# Fermi velocity and density of states near the Fermi level of crystals that contain aluminium

For 15 crystals that contain aluminium, the table gives the Fermi velocity and density of states near the Fermi level that WC calculations in FLEUR yield. The crystal structures come from an earlier relaxation with r2SCAN. The formula alone fixes the mean atomic mass, so this column does not depend on the calculations.

```
crystal      structure  mean Fermi velocity (×10⁵ m/s)  DOS within 0.2 eV of the Fermi level (states/eV per atom)  mean atomic mass (u)
AlRh         CsCl type                            5.67                                                       0.27                 64.95
TaAlNiRu          P4mm                            3.44                                                       0.83                 91.92
MgAl             Fd-3m                            9.97                                                       0.42                 25.64
AlCo         CsCl type                            3.10                                                       0.48                 42.96
InAlSb2           Amm2                            7.20                                                       0.46                 96.33
Al2Pt     antifluorite                            9.94                                                       0.39                 83.01
AlCu              R-3m                            9.48                                                       0.31                 45.26
AlRu3             Immm                            3.20                                                       0.92                 82.55
Al3Cu             C2/m                           11.01                                                       0.35                 36.12
Al3Pt       Cu3Au type                            6.78                                                       0.44                 69.01
Ti2AlW          P4/mmm                            3.83                                                       0.61                 76.64
AlMo3             Immm                            3.80                                                       0.75                 78.71
AlRu         CsCl type                            5.62                                                       0.79                 64.03
Al2In        CdI2 type                           12.98                                                       0.43                 56.26
TiAlCu2        Heusler                            5.00                                                       0.42                 50.49
```

The density of states near the Fermi level and the Fermi velocity tend to move in opposite directions: a higher density of states near the Fermi level usually comes with a lower Fermi velocity. Compare Al2In with AlRh: the density of states near the Fermi level is 0.43 states/eV per atom for Al2In and 0.27 states/eV per atom for AlRh, while the Fermi velocity is 12.98 ×10⁵ m/s and 5.67 ×10⁵ m/s. So the crystal with the higher density of states near the Fermi level here has the higher Fermi velocity. Crystals that contain ruthenium, 3 in this table, reach a mean density of states near the Fermi level of 0.85 states/eV per atom, while the others average 0.44 states/eV per atom.